## Data set: elastic constant C13, bulk modulus and density of crystals that contain sodium

This data set contains 15 crystals that contain sodium. For each, UPET 0.3.1 with PET-OMAD-S provides the calculated elastic constant C13, bulk modulus and density.

```
crystal     structure  C13 (GPa)  bulk modulus (GPa)  density (g/cm³)
NaCa6LiN2       P-6m2       3.75                22.4            1.761
Na3PSe4       P-42_1c      14.92                22.7            3.647
NaLiPdH4        I-4m2      10.60                26.8            3.013
NaSnP          P6_3mc      15.62                30.5            3.824
Na2LiCuSe2      P-6m2      16.59                34.2            3.851
Na2LiInP2       P-4m2      20.25                39.0            3.128
NaAg4Sb2         R-3m      20.51                43.2            7.546
NaZnP          P4/nmm      23.27                46.0            3.598
NaFeAs         P4/nmm      30.74                48.5            4.961
NaYBi6         P4/mmm      46.43                51.0            9.735
NaSc2AgTe4     P4/mmm      26.55                55.2            5.924
NaSbO3            R-3      25.51                74.9            4.831
NaTlO2           R-3m      38.42                77.7            7.960
NaScO2           R-3m      33.89               104.7            3.574
Na2ZrMoO6          R3      70.31               112.8            4.511
```

The bulk modulus and the elastic constant C13 tend to rise together: a higher bulk modulus usually comes with a higher elastic constant C13. The tendency does not hold for NaSbO3 and NaFeAs. Although NaSbO3 has a higher bulk modulus (74.9 GPa, against 48.5 GPa for NaFeAs), its elastic constant C13 of 25.51 GPa is lower than the 30.74 GPa of NaFeAs.

The bulk modulus of NaScO2 (104.7 GPa) is higher than that of NaYBi6 (51.0 GPa), and still the elastic constant C13 of NaScO2, 33.89 GPa, is lower than the 46.43 GPa of NaYBi6. This pair also runs against the tendency. The table's highest bulk modulus belongs to Na2ZrMoO6 (112.8 GPa), its lowest to NaCa6LiN2 (22.4 GPa).